I calculated maximum atomic spin moment, mean nearest-neighbour distance and density for 11 crystals of three elements with PBEsol, using the unnamed plane-wave code. The results are collected in the table below.

```
crystal,max. spin moment of an atom (μB),mean nearest-neighbour distance (Å),density (g/cm³)
GdZnTl (P6_3/mmc),7.1,2.88,10.5
TbYAl4 (P6/mmm),6.0,2.78,4.8
BaCrSb2 (I4/mmm),3.0,2.98,6.3
Mn3Co2Ni7 (P2/m),2.7,2.45,9.0
CrReTe6 (P4/m),1.8,2.57,6.9
ZrCo2Pt2 (I4/mmm),1.6,2.56,13.0
VInO3 (Pnma),1.4,2.02,6.7
MgMoF6 (R-3),1.2,1.95,3.2
ZnNiO2 (P-4m2),1.1,1.93,5.8
CuPbF6 (P-1),0.8,1.97,5.4
CaRuO3 (I4/mcm),0.2,2.03,5.6
```

I find the largest maximum atomic spin moment for GdZnTl (7.1 μB) and the smallest for CaRuO3 (0.2 μB). Crystals with a larger maximum atomic spin moment mostly have a larger mean nearest-neighbour distance as well. An exception is MgMoF6: its maximum atomic spin moment (1.2 μB) is larger than that of CaRuO3 (0.2 μB), yet its mean nearest-neighbour distance (1.95 Å) is smaller than that of CaRuO3 (2.03 Å). Among the entries, 3 crystals contain oxygen. Their mean maximum atomic spin moment comes to 0.9 μB, while the remaining crystals give 3.0 μB.